**Lattice parameter a and formation energy of crystals of space group I-42m**

For 8 crystals of space group I-42m I computed the lattice parameter a and formation energy with SOGGA in VASP, and the results are collected in the table below.

| crystal | a (Å) | formation energy (eV/atom) |
|---|---|---|
| Cu2HgPbTe4 | 6.20 | −0.0325 |
| Cu2HgSnSe4 | 5.80 | −0.2349 |
| Li2HgPbTe4 | 6.42 | −0.3231 |
| CdCu2SnTe4 | 6.17 | −0.1346 |
| ZnCu2GeSe4 | 5.54 | −0.3074 |
| CdCu2SnSe4 | 5.79 | −0.3108 |
| CaCu2GeSe4 | 6.13 | −0.5662 |
| CoCu2GeSe4 | 5.47 | −0.1439 |

The lattice parameter a is largest for Li2HgPbTe4, at 6.42 Å, and smallest for CoCu2GeSe4, at 5.47 Å. In this table the formation energy and the lattice parameter a show no clear relation to each other. Averaged over the 5 entries that contain selenium, the lattice parameter a is 5.75 Å, while the remaining crystals average 6.26 Å.

Calculations like these do not tell us whether all of these crystals can actually be made, and some of them exist only on paper.